Using PBE+U in VASP, I worked out the band gap on the k-point mesh and formation energy for 8 crystals of space group Ama2, and these calculated values make up the table below. A gap below 0.1 eV counts as zero.

| crystal | gap on the k-point mesh (eV) | formation energy (eV/atom) |
|---|---|---|
| Cr2SnO4 | 0.63 | -1.753 |
| V3MnO4F4 | 0.50 | -2.751 |
| Co2Ag2Ge2O7 | 0.88 | -1.426 |
| Mn2Ag2Ge2O7 | 0.83 | -1.648 |
| Mn2PbO4 | 0.00 | -1.658 |
| Ba3TiFe2O8 | 1.99 | -2.760 |
| EuCdGeSe4 | 1.29 | -1.155 |
| RbV4O9 | 1.39 | -2.435 |

Knowing the formation energy of a crystal in this table does not say much about its band gap on the k-point mesh. EuCdGeSe4 comes out with the highest formation energy in the table, -1.155 eV/atom, whilst Ba3TiFe2O8 has the lowest formation energy, -2.760 eV/atom.